Calculated data: density, volume per atom and formation energy of 9 crystals that contain hafnium. Method: MACE-MPA-0+D3(BJ). Program: MACE.

<table>
<tr><th>crystal</th><th>density (g/cm³)</th><th>volume per atom (Å³)</th><th>formation energy (eV/atom)</th></tr>
<tr><td>Sr4ZrHf2TiO12 (P4/m)</td><td>6.441</td><td>13.39</td><td>-3.530</td></tr>
<tr><td>ZrHfSe2S2 (Cm)</td><td>5.905</td><td>23.05</td><td>-1.521</td></tr>
<tr><td>Hf2TiGeO8 (P1)</td><td>7.814</td><td>10.72</td><td>-3.147</td></tr>
<tr><td>ZrHf2TiS8 (C2/m)</td><td>4.944</td><td>21.06</td><td>-1.599</td></tr>
<tr><td>BaSc2HfO6 (R32)</td><td>6.313</td><td>13.20</td><td>-3.397</td></tr>
<tr><td>ZrHfPb2O6 (Amm2)</td><td>8.838</td><td>14.66</td><td>-2.711</td></tr>
<tr><td>HfSi3O8 (R3m)</td><td>2.719</td><td>19.88</td><td>-3.005</td></tr>
<tr><td>Zr3HfO8 (I-42m)</td><td>7.025</td><td>11.43</td><td>-3.609</td></tr>
<tr><td>Zr2HfO6 (I4/mmm)</td><td>7.610</td><td>11.08</td><td>-3.601</td></tr>
</table>

Volume per atom ranges from 10.72 Å³ for Hf2TiGeO8 to 23.05 Å³ for ZrHfSe2S2. There is a tendency here. Crystals with a higher formation energy usually have a larger volume per atom. Compare Hf2TiGeO8 with Sr4ZrHf2TiO12. Hf2TiGeO8 has the higher formation energy (-3.147 eV/atom against -3.530 eV/atom), but its volume per atom is smaller (10.72 Å³ against 13.39 Å³).